### Crystals of three elements: band gap and reflectance at 589 nm

This table holds calculated band gap and reflectance at 589 nm for 6 crystals of three elements. The method was HSE06, run in VASP.

```
crystal	structure	band gap (eV)	reflectance at 589 nm (%)
CaHF	half-Heusler	6.2	5
Sc2Ge2O7	C2/m	6.4	8
LaAlO3	cubic perovskite	4.9	11
AlCuO2	P6_3/mmc	3.5	12
CaTiO3	cubic perovskite	3.4	14
GaInS3	Cc	2.5	16
```

The band gap ranges from 2.5 eV for GaInS3 to 6.4 eV for Sc2Ge2O7. Crystals with a larger band gap tend to have a lower reflectance at 589 nm. The rule is not strict. Sc2Ge2O7 and CaHF break the pattern. With 6.4 eV against 6.2 eV, Sc2Ge2O7 has the larger band gap. Its reflectance at 589 nm of 8 % is higher than the 5 % of CaHF.